A table of volume per atom and density for crystals that contain sulfur

For 13 crystals that contain sulfur, we calculate the volume per atom and density with LDA, running the calculations in the unnamed code, and collect the results in the table below. One column, the mean atomic mass, stands apart: the formula determines it, not the calculations.

```
crystal,structure,volume per atom (Å³),mean atomic mass (u),density (g/cm³)
PtSnSe2S2,P2/m,20.84,89,7.12
Cd2Pb2SeS3,I4/mmm,22.65,102,7.46
TaS2,Pa-3,17.72,82,7.66
Ru2PS2Br,P2_1,15.49,63,6.74
ZrSO,P4/nmm,13.15,46,5.86
Li4Fe4Te3SeS4,P3m1,18.13,53,4.81
HfW2SnS8,Pmm2,19.11,77,6.67
BiPS4,I-4,22.57,61,4.51
Li3PS4,I-42m,18.28,23,2.04
ReSnS4,P-6m2,18.95,72,6.33
NbW2MoSe4S4,P-6m2,18.45,83,7.50
In2GeS,R3m,26.95,84,5.15
MnNiS2,P4/mmm,13.08,44,5.64
```

No crystal here has a density above that of TaS2, 7.66 g/cm³, and none falls below that of Li3PS4, 2.04 g/cm³. Crystals with a higher mean atomic mass mostly have a higher density as well.

Compare In2GeS with Ru2PS2Br. The mean atomic mass is higher for In2GeS, 84 u against 63 u, and still the density of In2GeS is lower: 5.15 g/cm³ against 6.74 g/cm³. The heavier atoms of In2GeS would by themselves raise its density, but they take up more room: 26.95 Å³ per atom against 15.49 Å³ in Ru2PS2Br. Since density is mean atomic mass over volume per atom, the larger volume makes In2GeS the less dense of the two.